8 crystals of space group I-4m2 that contain phosphorus were calculated with PBE in the unnamed code. The table gives their lattice parameter a, shear modulus and elastic constant C11.

| crystal | a (Å) | shear modulus (GPa) | C11 (GPa) |
|---|---|---|---|
| In3As2P | 4.324 | 26.8 | 93.0 |
| In3AsP2 | 4.270 | 28.6 | 99.0 |
| GaIn4P5 | 4.147 | 33.9 | 113.6 |
| Ga2In3P5 | 4.076 | 37.1 | 121.0 |
| AlGa2In2P5 | 4.014 | 40.4 | 131.5 |
| Ga3As2P | 4.008 | 44.0 | 132.1 |
| Al3As2P | 4.000 | 42.2 | 136.6 |
| AlGa4P5 | 3.896 | 50.3 | 153.8 |

Ranking by lattice parameter a reverses the ranking by elastic constant C11 completely. Elastic constant C11 down the group, one element varied: Al3As2P 136.6 GPa, Ga3As2P 132.1 GPa, In3As2P 93.0 GPa. Each step is a decrease.